Here you find calculated densities of states near the Fermi level for 8 crystals of two elements. The method is PBEsol+SOC, and the program is VASP. We did not relax the structures with the same method. The relaxation was done before, with r2SCAN. Note the difference: the mean atomic mass is not computed. It is fixed by the formula.

| crystal | structure | mean atomic mass (u) | DOS within 0.2 eV of the Fermi level (states/eV per atom) |
|---|---|---|---|
| GeSn | C2/m | 95.67 | 0.4 |
| TlAs2 | P6/mmm | 118.07 | 0.5 |
| Ni3Ru | Cu3Au type | 69.29 | 1.8 |
| Cu7W | Fm-3m | 78.58 | 0.9 |
| TiIr7 | Fm-3m | 174.18 | 0.7 |
| Si3C | R-3m | 24.07 | 0.4 |
| NbW7 | P-4m2 | 172.47 | 0.4 |
| TlSb2 | P6/mmm | 149.30 | 0.5 |

Plot mean atomic mass against density of states near the Fermi level for these crystals. The points show no clear pattern.